**Table of defect formation energy and maximum gap near the Fermi level for point defects in crystals that contain nitrogen**

Using PBE as implemented in Quantum ESPRESSO, the defect formation energy and maximum gap near the Fermi level of 10 point defects in crystals that contain nitrogen were calculated. The results are shown below.

<table>
<tr><th>crystal</th><th>crystal structure</th><th>defect</th><th>defect formation energy (eV)</th><th>max. gap near the Fermi level (eV)</th></tr>
<tr><td>Al3Ga2In3N8</td><td>P3m1</td><td>Al-on-In antisite (site 1 of 3), cell of 48 atoms</td><td>-3.5</td><td>0.513</td></tr>
<tr><td>YN</td><td>rock salt</td><td>N vacancy, cell of 31 atoms</td><td>-0.2</td><td>0.319</td></tr>
<tr><td>Y9Sc2InN12</td><td>C2/m</td><td>Sc-on-Y antisite (site 3 of 4), cell of 24 atoms</td><td>-0.1</td><td>0.519</td></tr>
<tr><td>B2PN</td><td>P3m1</td><td>P-on-N antisite, cell of 36 atoms</td><td>0.1</td><td>0.440</td></tr>
<tr><td>AlGaIn2N4</td><td>Pm</td><td>N vacancy (next to 1 Ga and 3 In), cell of 31 atoms</td><td>1.6</td><td>1.541</td></tr>
<tr><td>SiGe5N8</td><td>R-3m</td><td>N vacancy (next to 4 Ge), cell of 27 atoms</td><td>2.4</td><td>0.536</td></tr>
<tr><td>ZnSiN2</td><td>R3m</td><td>N interstitial, cell of 29 atoms</td><td>2.6</td><td>1.277</td></tr>
<tr><td>Ga5InN6</td><td>P3m1</td><td>N vacancy (site 2 of 6), cell of 35 atoms</td><td>3.3</td><td>0.849</td></tr>
<tr><td>Al2GaN3</td><td>Immm</td><td>H interstitial, cell of 31 atoms</td><td>3.5</td><td>2.473</td></tr>
<tr><td>Sc3AlGa2N6</td><td>C2/m</td><td>Ga vacancy, cell of 35 atoms</td><td>5.2</td><td>1.553</td></tr>
</table>

In general, the maximum gap near the Fermi level tends to be larger where the defect formation energy is higher, though not in every case. The N vacancy in Ga5InN6 goes against this trend. Its defect formation energy is higher than that of the N vacancy in AlGaIn2N4, 3.3 eV against 1.6 eV. Yet its maximum gap near the Fermi level is smaller, 0.849 eV against 1.541 eV. The energies listed are for neutral defects, where atoms are exchanged with the pure elements.